Table: longitudinal speed of sound, lattice parameter a and Young's modulus of crystals of space group Pm-3m that contain selenium

Here you find 14 crystals of space group Pm-3m that contain selenium, each with its longitudinal speed of sound, lattice parameter a and Young's modulus. These numbers come from MACE-MPA-0 calculations run in MACE.

| crystal | longitudinal speed of sound (km/s) | a (Å) | Young's modulus (GPa) |
|---|---|---|---|
| Ba4Se3S | 3.98 | 6.6217 | 60.37 |
| Pb4SeS3 | 3.28 | 6.0771 | 61.40 |
| Mg4Se3S | 5.66 | 5.4364 | 106.48 |
| Ca4Te3Se | 4.23 | 6.3020 | 64.99 |
| Zn3PbSe4 | 3.94 | 5.6235 | 80.55 |
| Li8SeS3 | 6.22 | 5.8104 | 70.20 |
| Sn4Se3S | 3.67 | 6.0071 | 53.09 |
| Ge4Se3S | 4.54 | 5.6163 | 85.68 |
| Mg3SnSe4 | 4.57 | 5.6831 | 72.41 |
| Cd4Se3S | 3.88 | 5.6876 | 71.94 |
| Pb4Se3S | 3.12 | 6.1829 | 57.49 |
| Sr4SeS3 | 4.79 | 6.1261 | 75.73 |
| Ba4TeSe3 | 3.62 | 6.7798 | 53.18 |
| AlIn3Se4 | 3.16 | 5.8351 | 46.08 |

In most cases, the crystal with the higher Young's modulus has the smaller lattice parameter a. An exception: Ca4Te3Se has a Young's modulus of 64.99 GPa and AlIn3Se4 one of 46.08 GPa, so the Young's modulus of Ca4Te3Se is higher. Even so, the lattice parameter a of Ca4Te3Se (6.3020 Å) is larger than that of AlIn3Se4 (5.8351 Å). The series Ge4Se3S 5.6163 Å, Sn4Se3S 6.0071 Å, Pb4Se3S 6.1829 Å shows a steady rise in the lattice parameter a as the element moves down the group. Looking at the lattice parameter a column, the values range from 5.4364 Å for Mg4Se3S up to 6.7798 Å for Ba4TeSe3.